Mean nearest-neighbour distance and formation energy across a set of crystals of three elements

The table summarizes MACE-MPA-0 results from MACE for the mean nearest-neighbour distance and formation energy of 9 crystals of three elements. Note on the columns: the mean atomic mass is derived from the formula, not from the calculations.

| crystal | structure | mean nearest-neighbour distance (Å) | formation energy (eV/atom) | mean atomic mass (u) |
|---|---|---|---|---|
| TaAlN2 | P-3m1 | 2.0895 | -0.9575 | 58.99 |
| HfGaAu | P-6m2 | 2.6931 | -0.5189 | 148.39 |
| CdPb3Te4 | I4/mmm | 3.1762 | -0.3822 | 155.55 |
| Zr2CoP | P2_1/m | 2.5008 | -0.9492 | 68.09 |
| ZrSi2N4 | Cc | 1.7693 | -1.0559 | 29.06 |
| BiSbS3 | Immm | 2.6519 | -0.0214 | 85.38 |
| SnSiO4 | P-42_1m | 1.8408 | -2.1958 | 35.13 |
| NaAlSi | P4/nmm | 2.7370 | -0.1013 | 26.02 |
| HfSnO4 | I4_1/a | 2.0279 | -2.6842 | 60.20 |

The mean nearest-neighbour distance spans from 1.7693 Å for ZrSi2N4 up to 3.1762 Å for CdPb3Te4. Broadly, crystals with a larger mean nearest-neighbour distance also tend to have a higher formation energy. CdPb3Te4 does not fit this tendency: its mean nearest-neighbour distance is larger than that of BiSbS3 (3.1762 Å against 2.6519 Å), yet its formation energy is lower (-0.3822 eV/atom against -0.0214 eV/atom).